The table that follows reports the substitution energy and change in volume per atom of 12 tin-doped crystals, each calculated with PBE in VASP 6.6.1.

<table>
<tr><th>crystal</th><th>crystal structure</th><th>defect</th><th>substitution energy (eV)</th><th>change in volume (%)</th></tr>
<tr><td>LuAl2BiO6</td><td>R3</td><td>Sn-doped, cell of 40 atoms</td><td>0.44</td><td>-0.38</td></tr>
<tr><td>Nb</td><td>bcc</td><td>Sn-doped, cell of 32 atoms</td><td>-0.66</td><td>0.41</td></tr>
<tr><td>CsAl3</td><td>I-4m2</td><td>Sn-doped, cell of 24 atoms</td><td>-0.26</td><td>1.28</td></tr>
<tr><td>GaInPt</td><td>half-Heusler</td><td>Sn-doped, cell of 24 atoms</td><td>0.09</td><td>1.50</td></tr>
<tr><td>Ga4PN3</td><td>P3m1</td><td>Sn-doped, cell of 32 atoms</td><td>2.27</td><td>1.81</td></tr>
<tr><td>VCo2Si6</td><td>P-3m1</td><td>Sn-doped, cell of 36 atoms</td><td>1.08</td><td>1.92</td></tr>
<tr><td>HfTi3N4</td><td>R-3m</td><td>Sn-doped, cell of 32 atoms</td><td>6.87</td><td>2.33</td></tr>
<tr><td>Sc2GaInO6</td><td>R3</td><td>Sn-doped, cell of 40 atoms</td><td>2.01</td><td>2.40</td></tr>
<tr><td>ScAlAs2</td><td>R-3m</td><td>Sn-doped, cell of 28 atoms</td><td>1.00</td><td>2.67</td></tr>
<tr><td>Al2GaSb3</td><td>P3m1</td><td>Sn-doped, cell of 24 atoms</td><td>0.83</td><td>2.83</td></tr>
<tr><td>GaInCu2O4</td><td>P-3m1</td><td>Sn-doped, cell of 32 atoms</td><td>1.10</td><td>3.83</td></tr>
<tr><td>GaN</td><td>zinc blende</td><td>Sn-doped, cell of 54 atoms</td><td>7.75</td><td>4.51</td></tr>
</table>

Crystals with a larger change in volume per atom tend to have a higher substitution energy as well. Compare Sn-doped Al2GaSb3 with Sn-doped Ga4PN3. The change in volume per atom is larger for Sn-doped Al2GaSb3 (2.83 % against 1.81 %), but the substitution energy of Sn-doped Al2GaSb3 is lower (0.83 eV against 2.27 eV). Among these crystals, Sn-doped GaN has the largest change in volume per atom at 4.51 %, while Sn-doped LuAl2BiO6 has the smallest at -0.38 %.